### Computed lattice parameter a, bulk modulus and longitudinal speed of sound of crystals of the Cu3Au type

For 7 crystals of the Cu3Au type, I calculated the lattice parameter a, bulk modulus and longitudinal speed of sound with PET-OMAD-S in UPET, and the results are in the table below.

| crystal | a (Å) | bulk modulus (GPa) | longitudinal speed of sound (km/s) |
|---|---|---|---|
| Mg3Bi | 4.564 | 44 | 3.5 |
| LiCu3 | 3.574 | 105 | 4.7 |
| Al3Rh | 3.846 | 136 | 6.2 |
| YPd3 | 4.056 | 137 | 4.6 |
| Pt3Ge | 3.911 | 236 | 4.2 |
| Pt3Rh | 3.881 | 272 | 4.4 |
| VIr3 | 3.794 | 323 | 5.6 |

Broadly speaking, a crystal with a larger lattice parameter a has a lower longitudinal speed of sound, but the pattern is not strict. Compare Al3Rh with LiCu3. The lattice parameter a of Al3Rh is larger (3.846 Å against 3.574 Å), and still its longitudinal speed of sound of 6.2 km/s is higher than that of LiCu3, which is 4.7 km/s. Although Al3Rh and Pt3Rh are nearly matched in lattice parameter a (3.846 Å and 3.881 Å), their longitudinal speed of sound is quite different, 6.2 km/s for Al3Rh and 4.4 km/s for Pt3Rh. Al3Rh has the highest longitudinal speed of sound in the table, at 6.2 km/s, and Mg3Bi the lowest, at 3.5 km/s.